Calculated density and mean nearest-neighbour distance of crystals of space group P-6m2

We have now completed PBEsol calculations in the unnamed code for 18 crystals of space group P-6m2, and the table below gives the resulting density and mean nearest-neighbour distance for each of them.

| crystal | density (g/cm³) | mean nearest-neighbour distance (Å) |
|---|---|---|
| AlInSn4As2 | 6.4 | 2.87 |
| ZnAlCu12Bi2 | 9.6 | 2.56 |
| MnMoN2 | 8.2 | 2.07 |
| Pt2SnBi | 14.0 | 2.74 |
| Be3Sn | 4.3 | 2.39 |
| Li2TaNbP2Cl2 | 5.1 | 2.46 |
| Eu6ZnIn | 7.5 | 3.38 |
| Ca2TeSe | 4.2 | 3.03 |
| HfAlC2 | 7.3 | 2.14 |
| Ta3Cu5 | 12.4 | 2.45 |
| AlCu6Bi | 9.3 | 2.56 |
| Tl2AgAuO4 | 10.0 | 2.09 |
| TaMoN2 | 12.3 | 2.19 |
| LiCuAu2Se2 | 10.5 | 2.66 |
| Li2TaNbN2Cl2 | 6.1 | 2.23 |
| VMoN2 | 7.9 | 2.09 |
| AlInSn4C2 | 6.9 | 2.57 |
| WMo7N8 | 10.2 | 2.14 |

The largest mean nearest-neighbour distance in the table belongs to Eu6ZnIn (3.38 Å), and the smallest to MnMoN2 (2.07 Å). As far as this table shows, the mean nearest-neighbour distance and the density vary independently of each other. The density of TaMoN2 and of Li2TaNbN2Cl2 differs clearly (12.3 g/cm³ and 6.1 g/cm³) even though their mean nearest-neighbour distance is nearly identical (2.19 Å and 2.23 Å).